## Calculated minimum direct gaps for crystals that contain indium

The table lists minimum direct gaps for 9 crystals that contain indium, calculated at the HSE06 level with VASP 6.6.1. The crystal structures were relaxed beforehand with PBEsol. The formula alone fixes the mean atomic mass, so this column is not a computed result.

| crystal | structure | mean atomic mass (u) | minimum direct gap (eV) |
|---|---|---|---|
| In2O3 | C2/m | 55.53 | 2.571 |
| Al4InSb5 | R3m | 83.15 | 1.593 |
| In2Te5 | I4/m | 123.95 | 1.419 |
| GaInN2 | P-4m2 | 53.14 | 1.441 |
| YSc3In4N8 | P3m1 | 49.69 | 1.929 |
| GaInP2 | R3m | 61.62 | 1.567 |
| GaIn3Cu4O8 | P2/m | 49.77 | 1.886 |
| AlIn2Sb2P | I-4m2 | 88.52 | 0.962 |
| Al2InB3N6 | P3m1 | 23.77 | 1.804 |

- Crystals with a larger minimum direct gap mostly have a lower mean atomic mass, though not without exception.
- Compare In2O3 with Al2InB3N6: the minimum direct gap is 2.571 eV against 1.804 eV, while the mean atomic mass is 55.53 u against 23.77 u, so the mean atomic mass of In2O3 is higher despite its larger minimum direct gap.
- In2Te5 and GaInN2 have nearly the same minimum direct gap (1.419 eV and 1.441 eV) but clearly different mean atomic masses (123.95 u and 53.14 u).
- In2O3 has the largest minimum direct gap in the table (2.571 eV), and AlIn2Sb2P has the smallest minimum direct gap (0.962 eV).